We calculated the Young's modulus, longitudinal speed of sound, bulk modulus and mean nearest-neighbour distance of 17 crystals that contain tellurium with r2SCAN, using the unnamed plane-wave code. The results are collected in the table.

```
crystal        structure  Young's modulus (GPa)  longitudinal speed of sound (km/s)  bulk modulus (GPa)  mean nearest-neighbour distance (Å)
K2AlInTe4          I-42m                     31                               2.863               19.81                                2.916
HgCdTe2              R3m                     37                               2.966               40.17                                2.841
Eu3Te2S            P-3m1                     70                               3.488               40.36                                3.129
Cd3HgTe3S            R3m                     38                               3.139               40.64                                2.672
Sn4TeSe2S5            Cm                     62                               3.884               40.73                                2.634
MgZnHgTe3           P3m1                     42                               3.313               41.58                                2.728
CdPb3Te4           Pm-3m                     57                               3.079               44.09                                3.213
InAgTeSe              P1                     51                               3.145               44.54                                2.786
InAgTeSe            Pmm2                     37                               3.337               46.03                                2.684
ZnCd3Te2SeS           Cm                     46                               3.647               49.59                                2.543
Cu2GeTe3            Imm2                     66                               3.847               55.40                                2.566
Cu2SiTe3            Imm2                     71                               4.079               58.46                                2.537
Cu2HgSiTeSeS2         Cm                     65                               4.053               63.80                                2.316
ZnBe3Te2S2           R3m                    109                               5.451               69.97                                2.280
ThInTe            P4/nmm                     92                               3.670               70.74                                3.166
Th2AsPTe2          P-4m2                     97                               3.906               78.16                                3.082
RuTeSe            Pmn2_1                    198                               5.316              125.10                                2.523
```

In most cases, the crystals with a higher Young's modulus are also those with a higher longitudinal speed of sound. Compare CdPb3Te4 with InAgTeSe (Pmm2). The Young's modulus of CdPb3Te4 is higher (57 GPa against 37 GPa), while its longitudinal speed of sound is lower (3.079 km/s against 3.337 km/s), contrary to the tendency. We also find the tendency broken for ThInTe relative to Cu2HgSiTeSeS2. Even though the Young's modulus of ThInTe is higher (92 GPa, against 65 GPa for Cu2HgSiTeSeS2), the computed longitudinal speed of sound of ThInTe, 3.670 km/s, is lower than the 4.053 km/s obtained for Cu2HgSiTeSeS2. The Young's modulus ranges from 31 GPa for K2AlInTe4 to 198 GPa for RuTeSe.